Exercise: comparing minimum direct gap, effective electron mass and effective hole mass across crystals of two elements

We start from a table of 19 crystals of two elements. The columns give the minimum direct gap, effective electron mass and effective hole mass, which were obtained from LDA calculations run in Elk. A relaxation with r2SCAN provided the crystal structures for these calculations. Unlike the other columns, the mean atomic mass was not calculated with the method above but worked out from the formula.

<table>
<tr><th>crystal</th><th>structure</th><th>minimum direct gap (eV)</th><th>mean atomic mass (u)</th><th>electron mass (mₑ)</th><th>hole mass (mₑ)</th></tr>
<tr><td>CdTe</td><td>zinc blende</td><td>0.4</td><td>120.0</td><td>0.036</td><td>0.1</td></tr>
<tr><td>Na3Sb</td><td>Fm-3m</td><td>0.4</td><td>47.7</td><td>0.041</td><td>0.1</td></tr>
<tr><td>Na3Sb</td><td>P6_3/mmc</td><td>0.3</td><td>47.7</td><td>0.054</td><td>0.2</td></tr>
<tr><td>SnC</td><td>zinc blende</td><td>0.8</td><td>65.4</td><td>0.078</td><td>0.2</td></tr>
<tr><td>CsAu</td><td>CsCl type</td><td>1.6</td><td>164.9</td><td>0.239</td><td>0.2</td></tr>
<tr><td>InF</td><td>rock salt</td><td>0.8</td><td>66.9</td><td>0.169</td><td>0.2</td></tr>
<tr><td>CdS</td><td>zinc blende</td><td>0.8</td><td>72.2</td><td>0.094</td><td>0.2</td></tr>
<tr><td>MgSe</td><td>rock salt</td><td>2.3</td><td>51.6</td><td>0.283</td><td>0.3</td></tr>
<tr><td>SrSe</td><td>rock salt</td><td>2.6</td><td>83.3</td><td>0.384</td><td>0.4</td></tr>
<tr><td>TlF</td><td>rock salt</td><td>1.9</td><td>111.7</td><td>0.270</td><td>0.5</td></tr>
<tr><td>SiC</td><td>zinc blende</td><td>4.5</td><td>20.0</td><td>0.293</td><td>0.5</td></tr>
<tr><td>SrS</td><td>rock salt</td><td>2.8</td><td>59.8</td><td>0.409</td><td>0.5</td></tr>
<tr><td>AgBr</td><td>rock salt</td><td>2.2</td><td>93.9</td><td>0.176</td><td>0.5</td></tr>
<tr><td>AgCl</td><td>rock salt</td><td>2.8</td><td>71.7</td><td>0.248</td><td>0.7</td></tr>
<tr><td>TiC</td><td>zinc blende</td><td>0.4</td><td>29.9</td><td>0.550</td><td>0.9</td></tr>
<tr><td>NaBr</td><td>rock salt</td><td>3.8</td><td>51.4</td><td>0.300</td><td>0.9</td></tr>
<tr><td>Bi2O3</td><td>P-3m1</td><td>1.6</td><td>93.2</td><td>0.272</td><td>1.0</td></tr>
<tr><td>CsF</td><td>rock salt</td><td>5.5</td><td>76.0</td><td>0.400</td><td>1.9</td></tr>
<tr><td>CdF2</td><td>fluorite</td><td>3.3</td><td>50.1</td><td>0.365</td><td>2.7</td></tr>
</table>

The largest effective electron mass in the table belongs to TiC (0.550 mₑ). The smallest belongs to CdTe (0.036 mₑ). As a rule, effective electron mass and effective hole mass move together in this table. A larger effective electron mass tends to come with a larger effective hole mass, though not in every case. A departure from this is found for SrS and Bi2O3. Although the effective electron mass of SrS is larger (0.409 mₑ versus 0.272 mₑ), its effective hole mass is smaller (0.5 mₑ versus 1.0 mₑ). Splitting the table helps here. The 3 crystals that contain sodium average 0.132 mₑ in effective electron mass, while the rest average 0.267 mₑ.